The table lists Debye temperature and linear thermal expansion coefficient at 300 K for 14 crystals of three elements, calculated with PET-OMAD-S in UPET 0.3.1. The formula alone gives the mean atomic mass. It is not a calculated result.

\begin{tabular}{lrrrr}
\hline
crystal & structure & elastic Debye temperature (K) & linear thermal expansion at 300 K (×10⁻⁶/K) & mean atomic mass (u) \\
\hline
VRuN & P4/nmm & 629 & 8.3 & 55 \\
SrWS4 & I4\_1/a & 196 & 15.6 & 67 \\
Mg4GePb & P4/mmm & 299 & 20.4 & 63 \\
Zn4SeO3 & P-43m & 305 & 4.5 & 49 \\
YZrB4 & Pmmm & 828 & 6.4 & 37 \\
Y4PS3 & Pm-3m & 372 & 11.6 & 60 \\
ScTaO4 & P2/c & 472 & 4.0 & 48 \\
Na4IBr3 & Pm-3m & 198 & 41.5 & 57 \\
CuAuSn & I4/mmm & 205 & 19.5 & 126 \\
CoAsS & P2\_13 & 542 & 8.4 & 55 \\
TiAl2B6 & R-3m & 1063 & 8.7 & 19 \\
MgZn2Se3 & P3m1 & 253 & 6.3 & 65 \\
Sc2BiSb & P4/mmm & 259 & 12.9 & 105 \\
Mg3ZnO4 & Cm & 501 & 3.5 & 25 \\
\hline
\end{tabular}

Crystals with a higher mean atomic mass mostly have a lower Debye temperature. Sc2BiSb is an exception: its mean atomic mass is higher than that of Na4IBr3 (105 u against 57 u), yet its Debye temperature is higher (259 K against 198 K). VRuN and ScTaO4 also depart from the tendency: the mean atomic mass of VRuN is higher (55 u against 48 u), but its Debye temperature is higher (629 K against 472 K). TiAl2B6 has the highest Debye temperature (1063 K), SrWS4 the lowest Debye temperature (196 K).